Crystals of three elements, maximum zone-centre phonon frequency without LO shift and minimum direct gap

This table lists the maximum zone-centre phonon frequency without LO shift and minimum direct gap of 15 crystals of three elements, which I calculated with PW91 in SIESTA 5.4.2.

| crystal | structure | max. phonon at Γ, no LO shift (cm⁻¹) | minimum direct gap (eV) |
|---|---|---|---|
| LaYO3 | P3m1 | 488.84 | 4.4 |
| ZrHfO4 | P-4m2 | 653.76 | 4.2 |
| RbAgCl2 | P-3m1 | 170.87 | 2.7 |
| ScInO3 | R3c | 611.69 | 2.5 |
| KAgBr2 | P-3m1 | 141.49 | 2.5 |
| CaGa2Se4 | I-4 | 255.32 | 2.3 |
| YAlN2 | R-3m | 611.83 | 2.2 |
| Ti2N2O | Cmc2_1 | 854.28 | 2.1 |
| Ca2HN | P-3m1 | 760.09 | 1.9 |
| Al4As3P | Cm | 406.89 | 1.8 |
| YGaN2 | R-3m | 571.84 | 1.6 |
| LiRhO2 | R-3m | 484.54 | 1.4 |
| KMgAs | P4/nmm | 303.59 | 1.2 |
| LiBiTe2 | R-3m | 211.03 | 1.1 |
| ZnCdSe2 | R3m | 204.36 | 0.7 |

The maximum zone-centre phonon frequency without LO shift and the minimum direct gap appear unrelated in this set of crystals. In this table LaYO3 reaches the largest minimum direct gap, 4.4 eV, while ZnCdSe2 has the smallest minimum direct gap, 0.7 eV. For the 5 crystals that contain oxygen, the minimum direct gap averages 2.9 eV, against 1.8 eV for the remaining ones. LaYO3 and LiRhO2 have nearly the same maximum zone-centre phonon frequency without LO shift (488.84 cm⁻¹ and 484.54 cm⁻¹), but clearly different minimum direct gap: 4.4 eV against 1.4 eV.